**Volume per atom and band gap of crystals of space group I4mm that contain oxygen**

For 11 crystals of space group I4mm that contain oxygen, the table gives the volume per atom and band gap. These are calculated values, obtained with r2SCAN in the unnamed code.

```
crystal         volume per atom (Å³)  band gap (eV)
TaVO5                         16.905           0.45
Y2BiSb3Br2O8                  16.607           1.18
VWO5                          16.428           0.00
ZrTiN2O                       15.914           1.37
BaSrIrO4                      14.564           0.00
BaHf2PbO6                     14.467           3.97
BaCaHf2O6                     14.257           4.29
SrTaZnO4                      14.012           0.00
KLaRuO4                       13.511           0.00
BaTi2PbO6                     13.024           2.35
BaCa3Nb2Al2O12                11.884           1.35
```

If we sort the crystals by band gap, their volume per atom follows no clear pattern. Although ZrTiN2O and BaCa3Nb2Al2O12 are nearly equal in band gap, at 1.37 eV and 1.35 eV, they differ clearly in volume per atom, at 15.914 Å³ and 11.884 Å³.